**Ionisation energy and band gap of films that contain zinc**

The ionisation energy and band gap given here for 10 films that contain zinc were obtained by calculation, with LAK as the method and VASP as the code. A prior relaxation with PBE provided the crystal structures on which these calculations are based.

| crystal | crystal structure | film | ionisation energy (eV) | band gap (eV) |
|---|---|---|---|---|
| K4ZnP2(11-20) | R-3m | 14.1 Å | 2.89 | 0.72 |
| ZnSb(100) | Pbca | 9.4 Å | 4.95 | 1.12 |
| Zn3Cd2TeSe4(100) | Imm2 | 6.3 Å | 5.74 | 1.96 |
| Mg2ZnCdO4(11-20) | R3m | 7.8 Å | 6.11 | 1.68 |
| ZnSnO3(100) | C2/m | 18.9 Å | 6.37 | 1.18 |
| ZnSn2O5(001) | Cmcm | 5.2 Å | 6.37 | 0.36 |
| ZnS(10-10) | wurtzite | 6.7 Å | 6.38 | 3.07 |
| MgZnSe2(11-20) | R3m | 8.3 Å | 6.38 | 2.98 |
| CdZnS2(11-20) | R3m | 8.0 Å | 6.45 | 2.62 |
| ZnWO4(001) | P2/c | 10.0 Å | 8.15 | 3.65 |

As a broad tendency, the crystals with a larger band gap are also the ones with a higher ionisation energy, though not in every case. One exception is Zn3Cd2TeSe4(100) compared with ZnSn2O5(001). Although the band gap of Zn3Cd2TeSe4(100) is larger, at 1.96 eV against 0.36 eV, its ionisation energy of 5.74 eV is lower than the 6.37 eV of ZnSn2O5(001). Looking at the band gap column, ZnWO4(001) stands at the top with 3.65 eV, whereas ZnSn2O5(001), at 0.36 eV, has the smallest band gap of the table.